### Calculated density and band gap for crystals of space group Cm that contain nitrogen

This page collects 8 crystals of space group Cm that contain nitrogen together with their density and band gap, which we calculated with AM05 using SIESTA 5.4.2. Unlike the other columns, the mean atomic mass comes straight from the formula rather than from the calculations. It should be kept in mind that some of these crystals exist only on paper, and calculations like these cannot show whether they can be made.

| crystal | density (g/cm³) | mean atomic mass (u) | band gap (eV) |
|---|---|---|---|
| AlB6As3N4 | 4.7 | 27 | 0.000 |
| Sc2AlGaN4 | 4.9 | 30 | 0.915 |
| Ga3InSbN3 | 5.3 | 61 | 0.000 |
| Y2Sc3InN6 | 5.6 | 43 | 0.602 |
| YSc3GaInN6 | 5.8 | 41 | 1.054 |
| Sc3Ga2InN6 | 5.9 | 39 | 1.089 |
| AlGa3In2N6 | 6.0 | 46 | 0.661 |
| TaNb2CN2 | 10.4 | 68 | 0.000 |

Sorting the table by density shows the mean atomic mass mostly rising with it, so crystals with a higher density usually have a higher mean atomic mass. The tendency does not hold for Sc3Ga2InN6 and Ga3InSbN3. Although the density of Sc3Ga2InN6 is higher (5.9 g/cm³ against 5.3 g/cm³), its mean atomic mass is lower than that of Ga3InSbN3 (39 u against 61 u).

The atoms of Ga3InSbN3 weigh more on average than those of Sc3Ga2InN6, yet Ga3InSbN3 is less dense. This is because each atom occupies 19.00 Å³, against 11.01 Å³ in Sc3Ga2InN6, and density is mean atomic mass over volume per atom. The highest density in the table belongs to TaNb2CN2 (10.4 g/cm³), and the lowest to AlB6As3N4 (4.7 g/cm³).